Calculated bulk modulus and elastic constant C44 of crystals that contain iridium

The following table gives the bulk modulus and elastic constant C44 for 7 crystals that contain iridium. Every entry is the result of a PBE calculation performed with SIESTA.

| crystal | bulk modulus (GPa) | C44 (GPa) |
|---|---|---|
| PtIr3 (Cu3Au type) | 314 | 193 |
| Ir3RuO8 (R-3) | 296 | 141 |
| HfIr3 (Cu3Au type) | 288 | 216 |
| FeIr3 (Cu3Au type) | 267 | 183 |
| IrSi (P2_13) | 244 | 89 |
| CuIr (WC type) | 231 | 52 |
| La2Ir2I (P6_3/mmc) | 61 | 18 |

The bulk modulus ranges from 61 GPa for La2Ir2I to 314 GPa for PtIr3. A higher elastic constant C44 goes, in most cases, with a higher bulk modulus. Consider HfIr3 and PtIr3. The elastic constant C44 is 216 GPa for HfIr3 and 193 GPa for PtIr3, so HfIr3 has the higher elastic constant C44. Its bulk modulus, however, is lower: 288 GPa, as against 314 GPa.